### The maximum atomic spin moment, maximum gap near the Fermi level and distance to the site's neighbours of point defects in crystals that contain magnesium

Below are the maximum atomic spin moment, maximum gap near the Fermi level and distance to the site's neighbours of 18 point defects in crystals that contain magnesium. None of these numbers comes from experiment. They were all calculated in VASP at the r2SCAN level.

| crystal | crystal structure | defect | max. spin moment of an atom (μB) | max. gap near the Fermi level (eV) | mean distance to neighbours (Å) |
|---|---|---|---|---|---|
| MgZn3O4 | P3m1 | Mn-doped, cell of 32 atoms | 4.43 | 0.459 | 2.0388 |
| Mg2VBr6 | P-31m | Zn-doped, cell of 27 atoms | 2.67 | 1.838 | 2.6320 |
| Mg2V2O7 | P-1 | 7.14% As | 0.89 | 0.878 | 1.9063 |
| MgMoO4 | P2/c | 12.5% P | 0.76 | 0.951 | 2.2230 |
| MgZn3Cl8 | P1 | S-doped, cell of 24 atoms | 0.55 | 2.978 | 2.2804 |
| MgO | wurtzite | 6.25% N | 0.54 | 2.010 | 2.0504 |
| Mg5ZnO6 | C2/m | N-doped, cell of 24 atoms | 0.44 | 3.084 | 2.1173 |
| Mg4Zn3O7 | R3m | 4.76% N | 0.44 | 2.016 | 2.1266 |
| Mg4ZnO5 | R-3m | Ag-doped, cell of 40 atoms | 0.43 | 2.625 | 2.2473 |
| Na2MgC2O6 | R-3 | Hg-doped, cell of 44 atoms | 0.42 | 2.747 | 2.6664 |
| MgZnO2 | P-6m2 | 6.25% N | 0.37 | 0.949 | 2.0581 |
| Mg8Se5S3 | R3m | 11.1% As | 0.34 | 2.007 | 2.6211 |
| MgS | wurtzite | 6.25% As | 0.33 | 2.444 | 2.5969 |
| MgCdTe2 | P3m1 | Bi-doped, cell of 36 atoms | 0.25 | 1.287 | 2.8681 |
| MgTiO3 | R-3 | 12.5% Nb | 0.14 | 3.905 | 1.9994 |
| Mg2SiSnO6 | R3 | Ga-doped, cell of 40 atoms | 0.11 | 4.476 | 2.0093 |
| MgO2 | Pa-3 | Lu-doped, cell of 48 atoms | 0.08 | 3.211 | 2.2041 |
| Cs2MgZnF6 | Fm-3m | Li-doped, cell of 40 atoms | 0.06 | 6.592 | 2.2570 |

Now compare distance to the site's neighbours and maximum atomic spin moment. In this table there is no clear relation between them. In this table, 12 crystals contain oxygen. Their mean distance to the site's neighbours is 2.1372 Å. The remaining crystals average 2.5426 Å.